### Computed band gap, electron affinity and ionisation energy for a set of films that contain oxygen

Listed below are 6 films that contain oxygen together with their band gap, electron affinity and ionisation energy, as calculated with TASK in VASP 6.6.1. All structures were first relaxed with HSE06 and then used as they were.

| crystal | crystal structure | film | band gap (eV) | electron affinity (eV) | ionisation energy (eV) |
|---|---|---|---|---|---|
| ZnMoO4(001) | P2/c | 7.3 Å | 3.07 | 4.7 | 7.729 |
| MoO2(111) | fluorite | 8.5 Å | 0.91 | 3.9 | 4.853 |
| NbAlO4(010) | P2_12_12 | 4.9 Å | 3.76 | 2.9 | 6.704 |
| GaSiO3(11-20) | P-31m | 9.4 Å | 4.97 | 2.7 | 7.700 |
| ZrGeO4(101) | I4_1/a | 4.4 Å | 4.70 | 2.5 | 7.219 |
| ScTaO4(110) | P2/c | 7.3 Å | 4.59 | 2.3 | 6.906 |

As a rule, crystals with a larger electron affinity tend to have a smaller band gap, though the tendency is not strict. One exception is GaSiO3(11-20): its electron affinity of 2.7 eV is larger than that of ScTaO4(110) (2.3 eV), but its band gap, 4.97 eV, is larger than the 4.59 eV of ScTaO4(110). Of the crystals in the table, ZnMoO4(001) has the largest electron affinity, at 4.7 eV, and ScTaO4(110) the smallest, at 2.3 eV.